Computed values of minimum direct gap, mean nearest-neighbour distance and density for crystals of space group Pm that contain oxygen

Calculated values of the minimum direct gap, mean nearest-neighbour distance and density are given below for 12 crystals of space group Pm that contain oxygen. They were obtained with r2SCAN, using VASP 6.6.1.

```
crystal	minimum direct gap (eV)	mean nearest-neighbour distance (Å)	density (g/cm³)
LaLu2YO6	4.07	2.2407	8.04
ZrTi3O8	3.60	1.8621	2.85
HfTi3O8	3.60	1.8604	3.55
Hf2SiSnO8	3.52	1.9436	7.83
K2Y2S3O	2.75	2.6492	3.19
Rb2Y2S3O	2.67	2.6840	3.79
HfTi2Pb3O9	2.57	2.0277	8.71
HfSiGe2O8	2.53	1.8656	6.85
Cs2Y2S3O	2.40	2.7241	4.28
Hf2TiSiO8	2.37	1.9186	7.22
Mg3Zn4CdO8	1.94	1.9763	4.84
ZnGa2In2CdO8	1.41	2.0086	6.52
```

When the entries are compared, no systematic connection is found between the mean nearest-neighbour distance and the minimum direct gap. Of all entries, the mean nearest-neighbour distance of Cs2Y2S3O is the largest, with 2.7241 Å. The mean nearest-neighbour distance of HfTi3O8 is the smallest, with 1.8604 Å.